Below are the formation energy and band gap of 7 crystals of space group Cm. The calculations used PBE as implemented in SIESTA. The mean atomic mass is not a calculated result. It follows directly from the formula.

| crystal | formation energy (eV/atom) | band gap (eV) | mean atomic mass (u) |
|---|---|---|---|
| Y2ScNbO7 | -3.35 | 4.12 | 38.9 |
| LaAlO3 | -3.08 | 2.96 | 42.8 |
| Al3In2Sb2P3 | -0.29 | 0.87 | 64.7 |
| Ga2InN3 | -0.34 | 0.57 | 49.4 |
| Cd2FeAgTe4 | -0.08 | 0.00 | 112.4 |
| SiPb2C | 0.53 | 0.00 | 113.6 |
| Pt3Te4Se2 | -0.28 | 0.00 | 139.3 |

Crystals with a larger band gap mostly have a lower formation energy. The tendency does not hold for Al3In2Sb2P3 and Ga2InN3. Although Al3In2Sb2P3 has a larger band gap (0.87 eV against 0.57 eV), its formation energy of -0.29 eV/atom is higher than the -0.34 eV/atom of Ga2InN3.